We calculated the longitudinal speed of sound, shear modulus and minimum optical phonon frequency of 15 crystals of space group P6/mmm with PET-OMat-S as implemented in UPET, and the values are collected in the table.

<table>
<tr><th>crystal</th><th>longitudinal speed of sound (km/s)</th><th>shear modulus (GPa)</th><th>min. optical phonon at Γ (cm⁻¹)</th></tr>
<tr><td>Li2Ag</td><td>3.5</td><td>13</td><td>-95.79</td></tr>
<tr><td>YRu3Pb2</td><td>4.1</td><td>44</td><td>-94.81</td></tr>
<tr><td>YRu3Sn2</td><td>4.9</td><td>58</td><td>-90.11</td></tr>
<tr><td>BaTiGa4</td><td>3.9</td><td>26</td><td>-74.24</td></tr>
<tr><td>LuPt5</td><td>4.0</td><td>70</td><td>-33.37</td></tr>
<tr><td>YbPt5</td><td>4.1</td><td>75</td><td>-27.51</td></tr>
<tr><td>LuCu5</td><td>4.3</td><td>45</td><td>36.84</td></tr>
<tr><td>CaMnCo10</td><td>5.3</td><td>53</td><td>48.11</td></tr>
<tr><td>LaPd2Si3</td><td>4.8</td><td>36</td><td>51.66</td></tr>
<tr><td>LaFe3Si2</td><td>5.4</td><td>58</td><td>88.52</td></tr>
<tr><td>LaCu2</td><td>3.5</td><td>15</td><td>116.91</td></tr>
<tr><td>TaB2</td><td>6.8</td><td>200</td><td>394.37</td></tr>
<tr><td>NbB2</td><td>8.9</td><td>203</td><td>406.41</td></tr>
<tr><td>VB2</td><td>10.7</td><td>233</td><td>457.44</td></tr>
<tr><td>TiB2</td><td>11.3</td><td>247</td><td>501.38</td></tr>
</table>

- In the series VB2 10.7 km/s, NbB2 8.9 km/s, TaB2 6.8 km/s, where only one element changed down a group, the longitudinal speed of sound decreased at each step.
- On the whole, the shear modulus and the longitudinal speed of sound rose together: crystals whose shear modulus was higher mostly also had a higher longitudinal speed of sound.
- For LuPt5 and LaPd2Si3, the relation was reversed: LuPt5 had the higher shear modulus (70 GPa, compared with 36 GPa), yet its longitudinal speed of sound (4.0 km/s) was lower than that of LaPd2Si3 (4.8 km/s).
- The mean longitudinal speed of sound was 9.4 km/s among the 4 crystals that contain boron and 4.3 km/s among those that did not.

Where a phonon frequency appears as a negative value in the table, it stands for an imaginary frequency. Such frequencies indicated that the structure in this form was not stable.